The following table presents the surface energy and mean nearest-neighbour distance of 16 films with (10-10) faces, as calculated with PET-OMAD-S using UPET.

| crystal | crystal structure | film | surface energy (J/m²) | mean nearest-neighbour distance (Å) |
|---|---|---|---|---|
| KTlCl2(10-10) | P-3m1 | 7.5 Å | 0.1 | 2.968 |
| HgS(10-10) | P6_3mc | 3.6 Å | 0.2 | 2.354 |
| MgCdSe2(10-10) | P6_3mc | 7.5 Å | 0.4 | 2.517 |
| Pb6SeS5(10-10) | P-3m1 | 11.1 Å | 0.5 | 2.759 |
| PdBi(10-10) | NiAs type | 11.2 Å | 0.7 | 2.783 |
| RhTe2(10-10) | CdI2 type | 13.5 Å | 0.8 | 2.606 |
| Li3YBi2(10-10) | P-3m1 | 8.1 Å | 0.8 | 2.858 |
| AlP(10-10) | wurtzite | 6.7 Å | 0.9 | 2.301 |
| Li2MgZnAg4(10-10) | R-3m | 6.6 Å | 1.0 | 2.627 |
| TiS(10-10) | NiAs type | 8.5 Å | 1.1 | 2.375 |
| MgO(10-10) | wurtzite | 14.3 Å | 1.4 | 1.945 |
| NbN(10-10) | NiAs type | 10.2 Å | 1.9 | 2.156 |
| Hf3CN2(10-10) | P6_322 | 14.2 Å | 2.9 | 2.202 |
| ZrTi2N3(10-10) | P-3m1 | 8.0 Å | 3.0 | 2.019 |
| Ta2NbN3(10-10) | P-62m | 4.4 Å | 3.1 | 2.081 |
| Ta2NbC3(10-10) | P-3m1 | 5.4 Å | 3.7 | 2.046 |

The values of the mean nearest-neighbour distance span the interval between 1.945 Å, found for MgO(10-10), and 2.968 Å, found for KTlCl2(10-10). A higher surface energy is, for the most part, accompanied by a smaller mean nearest-neighbour distance. A counterexample is provided by Li3YBi2(10-10) and HgS(10-10). With a surface energy of 0.8 J/m², Li3YBi2(10-10) exceeds the 0.2 J/m² of HgS(10-10) in this respect, yet its mean nearest-neighbour distance is larger: 2.858 Å, as opposed to 2.354 Å for HgS(10-10). A further exception is found for Ta2NbN3(10-10) and MgO(10-10): Ta2NbN3(10-10) has the higher surface energy of the two (3.1 J/m² against 1.4 J/m²), yet its mean nearest-neighbour distance of 2.081 Å is larger than that of MgO(10-10) (1.945 Å).